### Bulk modulus, Young's modulus, density and formation energy across a set of crystals that contain bromine

In the following table, 11 crystals that contain bromine are compared by their bulk modulus, Young's modulus, density and formation energy. These values come from calculations with PBE+D3(BJ) in the unnamed code.

```
crystal      structure  bulk modulus (GPa)  Young's modulus (GPa)  density (g/cm³)  formation energy (eV/atom)
Au2IBr            Amm2                24.4                  24.05             8.92                       -0.12
TaBiBr8           P2/m                14.6                  19.58             5.34                       -0.98
Nb2Se3SBr4          Cm                26.8                  40.21             5.20                       -0.91
NbSeSBr2            Cm                26.2                  38.79             4.94                       -0.95
TaNbBr5Cl3          P1                16.0                  21.23             4.73                       -1.22
NaLiNb2Br12         Pc                12.7                  18.65             4.24                       -1.26
LiAsBr4           C2/m                17.1                  24.70             4.24                       -1.01
Nb2Br5Cl3           Cm                15.9                  20.99             4.21                       -1.22
Ti2BrN2Cl         Pmm2                46.6                  82.92             3.82                       -1.56
Nb2Br3Cl5           P1                15.9                  20.99             3.81                       -1.29
Be2IBr3             Cm                 9.5                  14.73             3.72                       -1.08
```

On the whole, the bulk modulus tends to be higher where the Young's modulus is higher. LiAsBr4 and Au2IBr go against this tendency. LiAsBr4 has the higher Young's modulus of the two (24.70 GPa against 24.05 GPa), but its bulk modulus (17.1 GPa) is lower than that of Au2IBr (24.4 GPa). The Young's modulus ranges from 14.73 GPa for Be2IBr3 up to 82.92 GPa for Ti2BrN2Cl.